Calculations with HSE06@PBE, run in GPAW, supply the minimum direct gaps of the 10 crystals of space group P2_1/c in the table. Before these calculations, the crystal structures had been relaxed with rev-vdW-DF2. The formula alone determines the mean atomic mass, so this column is not a calculated result.

```
crystal	mean atomic mass (u)	minimum direct gap (eV)
PdPtSe4	102.9	1.3
GePbS3	75.2	2.7
PdPtS4	71.6	1.9
Sn5O6	62.7	2.5
Sb2O3	58.3	3.4
SiSn2S4	56.2	2.6
Ge3Cl8	45.6	2.5
Ge5O6	41.7	3.0
MoO3	36.0	3.2
LiH2NO3	10.1	4.8
```

The minimum direct gap ranges from 1.3 eV for PdPtSe4 to 4.8 eV for LiH2NO3. As a rule, the crystals with the higher mean atomic mass show the smaller minimum direct gap.

One exception involves GePbS3 and Ge3Cl8. Although GePbS3 has the higher mean atomic mass, with 75.2 u against 45.6 u, its minimum direct gap of 2.7 eV is larger than that of Ge3Cl8, 2.5 eV. Another pair runs against the tendency. Although Sb2O3 shows the higher mean atomic mass (58.3 u, compared with 41.7 u for Ge5O6), its minimum direct gap of 3.4 eV is larger than that of Ge5O6 (3.0 eV).